We consider 9 films that contain fluorine. Their ionisation energy, surface energy and electron affinity, given in the table, are results of PBEsol calculations carried out in Quantum ESPRESSO.

```
crystal        crystal structure    film  ionisation energy (eV)  surface energy (J/m²)  electron affinity (eV)
Sc3C2F(11-20)              P-3m1   6.6 Å                     3.3                  2.095                    2.54
Al4N3F3(100)                  C2   4.1 Å                     4.5                  1.945                    3.98
ZnPbPF(100)               P4/nmm   7.9 Å                     4.7                  0.515                    3.53
LaOF(11-20)                 R-3m   8.0 Å                     4.8                  0.861                    1.12
LiVF4(110)                I4_1/a   5.1 Å                     5.2                  0.277                    5.10
NaZnF3(001)                 Pnma   5.4 Å                     7.2                  0.466                    3.25
CsScF4(100)                I-4m2  12.2 Å                     7.8                 -0.107                    2.31
NaMgF3(001)                 Pnma  10.7 Å                     8.0                  0.673                    2.10
KGaF4(100)                 I-4m2  11.2 Å                     8.6                  0.013                    3.66
```

A higher ionisation energy is generally accompanied by a lower surface energy in this table. Consider, as a counterexample, NaMgF3(001) and LiVF4(110). The ionisation energy is 8.0 eV for NaMgF3(001) and 5.2 eV for LiVF4(110), whereas the surface energy is 0.673 J/m² and 0.277 J/m², so the surface energy of NaMgF3(001) is higher despite its higher ionisation energy. Of the crystals in the table, KGaF4(100) has the highest ionisation energy, at 8.6 eV, and Sc3C2F(11-20) the lowest, at 3.3 eV.